Density, volume per atom and minimum direct gap across crystals of three elements

The table below lists the density, volume per atom and minimum direct gap of 8 crystals of three elements, all calculated with PBEsol+D3(BJ) in SIESTA 5.4.2.

| crystal | structure | density (g/cm³) | volume per atom (Å³) | minimum direct gap (eV) |
|---|---|---|---|---|
| Na3LiS4 | P3m1 | 2.20 | 19.29 | 1.14 |
| Al5InN6 | P31m | 4.18 | 11.06 | 3.21 |
| Cd2SeS | P3m1 | 5.39 | 25.86 | 0.74 |
| AlInO3 | P6_3/mmc | 5.77 | 10.92 | 2.58 |
| MgZn2O3 | P-3m1 | 5.99 | 9.38 | 2.11 |
| GaCuTe2 | I-42d | 6.13 | 26.31 | 0.52 |
| LaOF | R-3m | 6.26 | 15.38 | 4.29 |
| CsAg3S2 | C2/m | 6.55 | 22.01 | 0.49 |

There is a rough inverse trend. A larger volume per atom usually comes with a smaller minimum direct gap. LaOF and MgZn2O3 go against this. LaOF has the larger volume per atom of the two (15.38 Å³ against 9.38 Å³), yet its minimum direct gap is larger: 4.29 eV against 2.11 eV. Averaged over the 3 crystals that contain oxygen, the volume per atom is 11.89 Å³. For the rest it is 20.91 Å³. The largest volume per atom belongs to GaCuTe2 (26.31 Å³), the smallest to MgZn2O3 (9.38 Å³).